### Point defects in crystals that contain lanthanum: calculated defect formation energy and density of states near the Fermi level

We calculated the defect formation energy and density of states near the Fermi level of 11 point defects in crystals that contain lanthanum with r2SCAN, using VASP, and collect the results in the table below.

| crystal | crystal structure | defect | defect formation energy (eV) | DOS within 0.4 eV of the Fermi level (states/eV per atom) |
|---|---|---|---|---|
| LaRu4P12 | Im-3 | Ru interstitial, cell of 35 atoms | 1.34 | 0.165 |
| La2MgIn9 | P-3m1 | Mg-on-In antisite (next to 8 In, 3 La and 1 Mg), cell of 36 atoms | 0.23 | 0.464 |
| LaRu2As2 | I4/mmm | La-on-Ru antisite, cell of 25 atoms | 1.95 | 0.468 |
| LaCo2B2 | I4/mmm | Co vacancy, cell of 24 atoms | 3.15 | 0.490 |
| LaTlHg2 | Heusler | La-on-Hg antisite, cell of 32 atoms | 0.86 | 0.525 |
| LaPd2Ge2 | I4/mmm | Pd vacancy, cell of 24 atoms | 1.45 | 0.540 |
| La3InN | Pm-3m | N vacancy, cell of 39 atoms | 4.24 | 0.591 |
| LaCu5 | P6/mmm | Cu vacancy (6-fold site), cell of 35 atoms | 0.69 | 0.602 |
| Ca3La3Pb2 | R-3m | La vacancy, cell of 31 atoms | 0.94 | 0.753 |
| LaMgNi4 | F-43m | La vacancy, cell of 23 atoms | 2.57 | 0.939 |
| La5Sb3 | P6_3/mcm | La vacancy (8-fold site), cell of 31 atoms | −0.59 | 0.947 |

Among the crystals considered, the La vacancy in La5Sb3 has the highest density of states near the Fermi level (0.947 states/eV per atom), whereas the Ru interstitial in LaRu4P12 has the lowest density of states near the Fermi level (0.165 states/eV per atom). Within this set, the defect formation energy and the density of states near the Fermi level show no clear relation to each other. Each defect is neutral, and its energy is stated for atoms exchanged with the pure elements.